### Crystals that contain titanium compared by density of states near the Fermi level, maximum atomic spin moment and degree of spin polarisation near the Fermi level

vdW-DF-cx calculations in SIESTA gave the density of states near the Fermi level, maximum atomic spin moment and degree of spin polarisation near the Fermi level listed here for 6 crystals that contain titanium. Structures: relaxed with PBE before these calculations. Unlike the other columns, the mean atomic mass is fixed by the formula.

```
crystal	DOS within 0.2 eV of the Fermi level (states/eV per atom)	max. spin moment of an atom (μB)	degree of spin polarisation (%)	mean atomic mass (u)
TiCrN2 (P3m1)	0.67	2.06	18.3	32
TiFe3O6 (R3)	0.61	3.55	61.4	31
SrHfTi2O6 (R32)	0.40	0.64	47.6	46
HfTi2PbO6 (R32)	0.47	0.62	41.2	58
TiAlCoIr (P4mm)	0.84	0.36	0.1	82
BaHfTi2O6 (R32)	0.38	0.70	53.3	51
```

Of all entries, TiAlCoIr has the highest density of states near the Fermi level, at 0.84 states/eV per atom, while BaHfTi2O6 has the lowest, at 0.38 states/eV per atom. Crystals with a higher density of states near the Fermi level mostly have a lower degree of spin polarisation near the Fermi level. The trend fails for TiFe3O6 against SrHfTi2O6. With the higher density of states near the Fermi level (0.61 states/eV per atom against 0.40 states/eV per atom), TiFe3O6 has the higher degree of spin polarisation near the Fermi level (61.4 % against 47.6 %). Mean density of states near the Fermi level: 0.42 states/eV per atom for the 3 crystals that contain hafnium, 0.71 states/eV per atom for the rest.